### Crystals of the Cu3Au type: volume per atom and formation energy

Listed are 14 crystals of the Cu3Au type and their volume per atom and formation energy. The calculations used MACE-MPA-0 and were carried out in MACE. Unlike the other columns, the mean atomic mass needs no calculation. The formula fixes it.

```
crystal  volume per atom (Å³)  formation energy (eV/atom)  mean atomic mass (u)
AgIr3                   14.87                       0.481                171.13
Ir3Pb                   16.57                       0.432                195.96
CoCu3                   11.72                       0.158                 62.39
NiW3                    14.61                       0.144                152.55
Fe3Mo                   11.61                       0.109                 65.87
NiCu3                   11.72                       0.013                 62.33
VZn3                    14.05                      −0.032                 61.77
Cu3Si                   12.03                      −0.050                 54.68
TaZn3                   15.22                      −0.064                 94.27
NbZn3                   15.35                      −0.165                 72.26
CaTl3                   29.05                      −0.249                163.30
ZnPt3                   15.14                      −0.327                162.66
HfRh3                   15.47                      −0.762                121.81
ScPt3                   16.25                      −1.056                157.55
```

Crystals with a higher mean atomic mass tend to have a larger volume per atom as well. Not every crystal fits. AgIr3 has the higher mean atomic mass (171.13 u, against 121.81 u for HfRh3) but the smaller volume per atom (14.87 Å³, against 15.47 Å³). Down the group, the volume per atom does not move in one direction: VZn3 14.05 Å³, NbZn3 15.35 Å³, TaZn3 15.22 Å³. The volume per atom ranges from 11.61 Å³ for Fe3Mo to 29.05 Å³ for CaTl3. Of the crystals listed, 3 contain copper. Their mean volume per atom is 11.82 Å³, while the remaining crystals average 16.20 Å³.